Here are 9 crystals that contain titanium together with their density of states near the Fermi level, volume per atom and density. These values are calculated, not measured: the method is WC, and the program is SIESTA. The mean atomic mass is not a result of the calculations. It follows directly from the chemical formula.

\begin{tabular}{lrrrrr}
\hline
crystal & structure & DOS within 0.2 eV of the Fermi level (states/eV per atom) & mean atomic mass (u) & volume per atom (Å³) & density (g/cm³) \\
\hline
TiTa3C4 & Pmmm & 0.332 & 79.85 & 10.79 & 12.292 \\
TiTaC2 & R-3m & 0.293 & 63.21 & 10.54 & 9.956 \\
TiNb2MoN4 & P2/m & 0.281 & 48.21 & 10.25 & 7.806 \\
TiMo & C2/m & 1.175 & 71.91 & 15.86 & 7.529 \\
TiNi2PtSi4 & Pm & 0.580 & 59.08 & 13.70 & 7.162 \\
TiNbMo2Si4 & Pmm2 & 0.512 & 55.63 & 14.81 & 6.237 \\
Ti3TaSi4 & Pmmm & 0.578 & 54.61 & 14.64 & 6.196 \\
Ti3AlGe & Pm-3m & 0.947 & 48.64 & 20.04 & 4.031 \\
LiTi & P4/nmm & 0.896 & 27.40 & 17.85 & 2.550 \\
\hline
\end{tabular}

Now compare density with volume per atom. On the whole, the crystals with a higher density are the ones whose volume per atom is smaller. Compare TiTa3C4 and TiNb2MoN4. TiTa3C4 has the higher density, 12.292 g/cm³ against 7.806 g/cm³. But its volume per atom, 10.79 Å³, is larger than the 10.25 Å³ of TiNb2MoN4. The reason TiTa3C4 is denser than TiNb2MoN4, even with more volume per atom, is the mean atomic mass, 79.85 u for TiTa3C4 against 48.21 u for TiNb2MoN4. Splitting the table helps here. The 3 crystals that contain tantalum average 9.481 g/cm³ in density, while the rest average 5.886 g/cm³. Reading down the density column, TiTa3C4 has the highest value at 12.292 g/cm³, and LiTi has the lowest at 2.550 g/cm³.